This table covers 18 aluminium interstitials. For each, it gives the defect formation energy and maximum shift of a host atom. We calculated them with PET-OMAD-S in UPET.

```
crystal	crystal structure	defect	defect formation energy (eV)	max. shift of a host atom (Å)
AlGaIn2P4	P3m1	Al interstitial, cell of 33 atoms	1.6	0.09
AlGa3Sb4	P-43m	Al interstitial, cell of 33 atoms	1.5	0.10
AlInSbAs	Pmm2	Al interstitial, cell of 33 atoms	1.8	0.10
Al3SbAs2	I-4m2	Al interstitial, cell of 31 atoms	1.7	0.14
Al2InP3	I-4m2	Al interstitial, cell of 31 atoms	2.4	0.14
Al2Ga4P5N	C2	Al interstitial, cell of 37 atoms	1.9	0.21
LaYAl6	P-6m2	Al interstitial, cell of 49 atoms	2.3	0.40
ScAlN2	P3m1	Al interstitial, cell of 37 atoms	4.0	0.42
ScAlAsP	Pmn2_1	Al interstitial, cell of 33 atoms	-0.2	0.47
Al12W	Im-3	Al interstitial, cell of 27 atoms	2.1	0.62
SrCaZr2Al8	R3m	Al interstitial, cell of 37 atoms	3.2	0.96
Al3Ga3PN5	P3m1	Al interstitial, cell of 37 atoms	3.3	1.10
Al	fcc	Al interstitial, cell of 28 atoms	3.9	1.12
Zr4Al2CN	P-3m1	Al interstitial, cell of 33 atoms	-0.3	1.80
Al12Mo	Im-3	Al interstitial, cell of 27 atoms	2.2	2.21
AlGa5As6	P3m1	Al interstitial, cell of 37 atoms	1.4	2.54
AlGaAu	R-3m	Al interstitial, cell of 25 atoms	1.0	2.55
AlGaIn4As6	Cm	Al interstitial, cell of 25 atoms	1.5	2.85
```

The smallest maximum shift of a host atom belongs to the Al interstitial in AlGaIn2P4 (0.09 Å). The largest belongs to the Al interstitial in AlGaIn4As6 (2.85 Å). We find no clear link between the maximum shift of a host atom and the defect formation energy here. Crystals that contain antimony number 3. On average their maximum shift of a host atom is 0.11 Å, against 1.17 Å for the others. The defects are neutral. Their energies are for atoms exchanged with the pure elements.